Data set on crystals that contain gallium, with density, minimum optical phonon frequency, formation energy and Young's modulus

For 10 crystals that contain gallium, density, minimum optical phonon frequency, formation energy and Young's modulus were calculated with PET-OMat-S in UPET 0.3.1 and are given in the table.

```json
[
  {"crystal": "Ga2FeMoGe2", "structure": "P-4m2", "density (g/cm³)": 7.51, "min. optical phonon at Γ (cm⁻¹)": 55.0, "formation energy (eV/atom)": -0.0155, "Young's modulus (GPa)": 98},
  {"crystal": "GaIn5As3P3", "structure": "P3m1", "density (g/cm³)": 4.91, "min. optical phonon at Γ (cm⁻¹)": 30.8, "formation energy (eV/atom)": -0.2332, "Young's modulus (GPa)": 74},
  {"crystal": "Ga3Co2Ir", "structure": "P4/mmm", "density (g/cm³)": 11.25, "min. optical phonon at Γ (cm⁻¹)": 80.2, "formation energy (eV/atom)": -0.3039, "Young's modulus (GPa)": 185},
  {"crystal": "Ga5AsP3N", "structure": "Cm", "density (g/cm³)": 4.57, "min. optical phonon at Γ (cm⁻¹)": 68.2, "formation energy (eV/atom)": -0.3133, "Young's modulus (GPa)": 126},
  {"crystal": "AlGa4As3P2", "structure": "I-4m2", "density (g/cm³)": 4.37, "min. optical phonon at Γ (cm⁻¹)": 61.5, "formation energy (eV/atom)": -0.3888, "Young's modulus (GPa)": 103},
  {"crystal": "AlGaPN", "structure": "Pmm2", "density (g/cm³)": 3.80, "min. optical phonon at Γ (cm⁻¹)": 150.7, "formation energy (eV/atom)": -0.5098, "Young's modulus (GPa)": 165},
  {"crystal": "AlGa5N6", "structure": "Pm", "density (g/cm³)": 5.50, "min. optical phonon at Γ (cm⁻¹)": 122.5, "formation energy (eV/atom)": -0.6692, "Young's modulus (GPa)": 270},
  {"crystal": "Sc2AlGa2N5", "structure": "R3m", "density (g/cm³)": 5.30, "min. optical phonon at Γ (cm⁻¹)": 84.6, "formation energy (eV/atom)": -0.9987, "Young's modulus (GPa)": 271},
  {"crystal": "Al3GaB2N6", "structure": "P31m", "density (g/cm³)": 3.90, "min. optical phonon at Γ (cm⁻¹)": 202.4, "formation energy (eV/atom)": -1.0287, "Young's modulus (GPa)": 342},
  {"crystal": "Sc3Ga2N5", "structure": "C2/m", "density (g/cm³)": 5.23, "min. optical phonon at Γ (cm⁻¹)": -52.2, "formation energy (eV/atom)": -1.1512, "Young's modulus (GPa)": 290}
]
```

Of the crystals listed, Al3GaB2N6 had the highest Young's modulus, 342 GPa, and GaIn5As3P3 the lowest Young's modulus, 74 GPa. On the whole, a higher formation energy went with a lower Young's modulus in this table. Against this tendency, Ga3Co2Ir had a higher formation energy than AlGa4As3P2 (-0.3039 eV/atom and -0.3888 eV/atom) but a higher Young's modulus (185 GPa and 103 GPa). The 3 crystals that contain arsenic had a mean Young's modulus of 101 GPa, the others one of 232 GPa.

Where the table showed a negative phonon frequency, that frequency was in fact imaginary, and the structure was not stable in this form. Calculations of this kind do not show whether all of these crystals can be made, and some of them exist only on paper.